Maximum atomic spin moment, distance to the site's neighbours, density of states near the Fermi level and change in volume per atom across manganese-doped crystals

Table entries give the maximum atomic spin moment, distance to the site's neighbours, density of states near the Fermi level and change in volume per atom for 8 manganese-doped crystals. These values come from r2SCAN calculations carried out in the unnamed code.

```
crystal      crystal structure                      defect  max. spin moment of an atom (μB)  mean distance to neighbours (Å)  DOS within 0.4 eV of the Fermi level (states/eV per atom)  change in volume (%)
Fe2As                   P4/nmm  Mn-doped, cell of 24 atoms                             3.088                            2.593                                                       0.62                 -0.37
ThWB4                     Cmmm  Mn-doped, cell of 24 atoms                             3.146                            2.448                                                       0.26                 -0.59
Al3Cu2PtIr2               Cmm2  Mn-doped, cell of 32 atoms                             3.701                            2.680                                                       0.36                  0.18
IrO2                  P4_2/mnm  Mn-doped, cell of 24 atoms                             2.588                            1.921                                                       0.42                 -1.46
NiSi2                 fluorite  Mn-doped, cell of 24 atoms                             3.741                            2.407                                                       0.22                 -0.07
TaNbC2                    R-3m  Mn-doped, cell of 28 atoms                             3.300                            2.208                                                       0.34                 -0.55
TiTaO4                  I4_1md  Mn-doped, cell of 36 atoms                             4.043                            2.126                                                       0.20                 -0.03
BaFeO3                P6_3/mmc  Mn-doped, cell of 30 atoms                             3.842                            1.915                                                       0.17                  0.69
```

The density of states near the Fermi level ranges from 0.17 states/eV per atom for Mn-doped BaFeO3 to 0.62 states/eV per atom for Mn-doped Fe2As. In general, the density of states near the Fermi level falls as the maximum atomic spin moment rises, though not in every case.

Mn-doped Al3Cu2PtIr2 and Mn-doped ThWB4 run against this tendency. Mn-doped Al3Cu2PtIr2 has the larger maximum atomic spin moment (3.701 μB against 3.146 μB), yet its density of states near the Fermi level is higher (0.36 states/eV per atom against 0.26 states/eV per atom). Mn-doped Fe2As and Mn-doped ThWB4 have nearly the same maximum atomic spin moment, at 3.088 μB and 3.146 μB. Their densities of states near the Fermi level, however, differ clearly: 0.62 states/eV per atom and 0.26 states/eV per atom.